## Table of maximum atomic spin moment and gap between filled and empty levels for point defects in crystals that contain cadmium

The table lists the maximum atomic spin moment and gap between filled and empty levels of 12 point defects in crystals that contain cadmium, all calculated with HSEsol in VASP. All structures here are relaxed beforehand with PBEsol.

| crystal | crystal structure | defect | max. spin moment of an atom (μB) | gap between filled and empty levels (eV) |
|---|---|---|---|---|
| Zn3CdO4 | Amm2 | 16.7% Cu | 0.78 | 1.639 |
| CsCdF3 | cubic perovskite | 8.33% O | 0.77 | 2.324 |
| CdSnO3 | C2/m | 16.7% N | 0.64 | 0.381 |
| MgZnCdO3 | Cm | N-doped, cell of 24 atoms | 0.51 | 1.551 |
| Cd2PI | P3m1 | Cd vacancy (4-fold site), cell of 35 atoms | 0.23 | 0.000 |
| ZnCdSeS | P3m1 | Cd-on-S antisite, cell of 36 atoms | 0.19 | 0.000 |
| CdCl2 | – | Cd vacancy, sheet, cell of 35 atoms | 0.19 | 0.202 |
| CdHgSeS | P3m1 | Sb-doped, cell of 36 atoms | 0.18 | 0.186 |
| CdTe | wurtzite | Cd vacancy, cell of 35 atoms | 0.16 | 0.000 |
| ZnCdTe2 | P3m1 | Tl-doped, cell of 36 atoms | 0.15 | 0.017 |
| MgCdTe2 | P3m1 | Sb-doped, cell of 36 atoms | 0.04 | 0.000 |
| CdZnS2 | P3m1 | 11.1% Sb | 0.02 | 0.000 |

- If we take the 3 crystals that contain oxygen, their gap between filled and empty levels averages 1.190 eV. The rest average 0.303 eV.
- The maximum atomic spin moment and the gap between filled and empty levels mostly go up together in this table.
- The Cd vacancy in Cd2PI and Sb-doped CdHgSeS break the tendency. The maximum atomic spin moment is larger for the Cd vacancy in Cd2PI (0.23 μB, against 0.18 μB), while the gap between filled and empty levels is smaller for the Cd vacancy in Cd2PI (0.000 eV, against 0.186 eV).